## Crystals of space group P-3m1: formation energy, density and volume per atom

Calculations with PBE in the unnamed code gave the formation energy, density and volume per atom of 10 crystals of space group P-3m1, which are listed here. The mean atomic mass is derived from the formula of each crystal and is not a calculated quantity.

| crystal | formation energy (eV/atom) | density (g/cm³) | volume per atom (Å³) | mean atomic mass (u) |
|---|---|---|---|---|
| Zr2HfS6 | -1.268 | 5.009 | 20.38 | 61 |
| Li2AuCl3 | -1.135 | 4.621 | 19.00 | 53 |
| Zr2HfSe6 | -0.995 | 6.472 | 23.80 | 93 |
| HfMoCN | -0.423 | 10.842 | 11.50 | 75 |
| Cd3TeS2 | -0.407 | 6.288 | 23.28 | 88 |
| NbW2C3 | -0.074 | 12.802 | 10.74 | 83 |
| Zr2HfO6 | -3.357 | 7.583 | 11.12 | 51 |
| TiTaN2 | -1.173 | 10.219 | 10.43 | 64 |
| CaLa3Sn2 | -0.589 | 5.979 | 32.13 | 116 |
| ZrWN2 | -0.746 | 11.264 | 11.17 | 76 |

As a rule, though with exceptions, the crystals with a higher mean atomic mass also have a higher formation energy. Zr2HfSe6 and HfMoCN run against this tendency: Zr2HfSe6 has the higher mean atomic mass (93 u against 75 u), yet its formation energy is lower (-0.995 eV/atom against -0.423 eV/atom). Likewise, CaLa3Sn2 has a higher mean atomic mass than NbW2C3 (116 u and 83 u, respectively), while the formation energy of CaLa3Sn2 (-0.589 eV/atom) is lower than that of NbW2C3 (-0.074 eV/atom). The mean formation energy is -1.592 eV/atom among the 4 crystals that contain zirconium and -0.633 eV/atom among the others. With PBE, volumes tend to come out slightly too large, and densities correspondingly slightly too small.